Calculated minimum direct gap and ionisation energy of films that contain oxygen

For 7 films that contain oxygen, the minimum direct gap and ionisation energy were computed with vdW-DF3-opt1, using Quantum ESPRESSO. The results are given in the table. Structural relaxation was done beforehand with HSE06.

```
crystal        crystal structure    film  minimum direct gap (eV)  ionisation energy (eV)
Zn2GaNO2(100)             Cmc2_1   9.6 Å                      1.4                     5.8
TiO2(110)                   Pbcn  10.5 Å                      2.7                     7.4
Pb3O4(100)                  Pbam  17.0 Å                      1.6                     6.2
MgTiO3(11-20)                R3c   7.6 Å                      3.2                     7.2
InBiO3(11-20)                R3c  11.7 Å                      2.5                     6.3
HfGeO4(101)               I4_1/a  13.2 Å                      3.4                     6.4
Bi2SO2(001)                 Pnnm   9.5 Å                      0.5                     4.9
```

Crystals with a larger minimum direct gap mostly have a higher ionisation energy as well, though this is a tendency and not a strict rule. Compare HfGeO4(101) with TiO2(110). Although HfGeO4(101) has the larger minimum direct gap (3.4 eV versus 2.7 eV), its ionisation energy of 6.4 eV is lower than the 7.4 eV of TiO2(110). Looking at the minimum direct gap column, the largest value is 3.4 eV for HfGeO4(101) and the smallest is 0.5 eV for Bi2SO2(001).